# Minimum optical phonon frequency and maximum zone-centre phonon frequency without LO shift of crystals of three elements

We ran PET-MAD-S 1.6 calculations in UPET for 10 crystals of three elements and report their minimum optical phonon frequency and maximum zone-centre phonon frequency without LO shift in the following table. The column with the mean atomic mass needs no calculation, since the formula fixes it.

| crystal | mean atomic mass (u) | min. optical phonon at Γ (cm⁻¹) | max. phonon at Γ, no LO shift (cm⁻¹) |
|---|---|---|---|
| YHfRu2 (P4/mmm) | 117 | 82.87 | 210 |
| NbAlRu2 (Heusler) | 81 | 194.89 | 291 |
| WSnO5 (Pc) | 55 | 26.41 | 941 |
| TiIrSi2 (P2_1/m) | 74 | 90.07 | 446 |
| TaNbRu2 (P4/mmm) | 119 | 90.00 | 193 |
| MgZn2O3 (P3m1) | 34 | 81.79 | 602 |
| Sr3WO6 (Fm-3m) | 54 | -155.81 | 885 |
| Ga5SbAs6 (P31m) | 77 | 46.60 | 253 |
| VGaO4 (Cmmm) | 31 | -380.34 | 808 |
| ZrSiGe2 (P3m1) | 66 | -33.87 | 354 |

As a rule, the maximum zone-centre phonon frequency without LO shift tends to be lower where the mean atomic mass is higher. Against the tendency, the maximum zone-centre phonon frequency without LO shift of WSnO5 is higher than that of MgZn2O3 (941 cm⁻¹ against 602 cm⁻¹), even though WSnO5 has the higher mean atomic mass (55 u against 34 u).

The maximum zone-centre phonon frequency without LO shift ranges from 193 cm⁻¹ for TaNbRu2 to 941 cm⁻¹ for WSnO5. Averaged over the 4 crystals that contain oxygen, the maximum zone-centre phonon frequency without LO shift is 809 cm⁻¹. For the rest it is 291 cm⁻¹.

When checking the phonon table, keep in mind that imaginary frequencies are printed with a minus sign. Finding one shows that the structure is not stable in this form.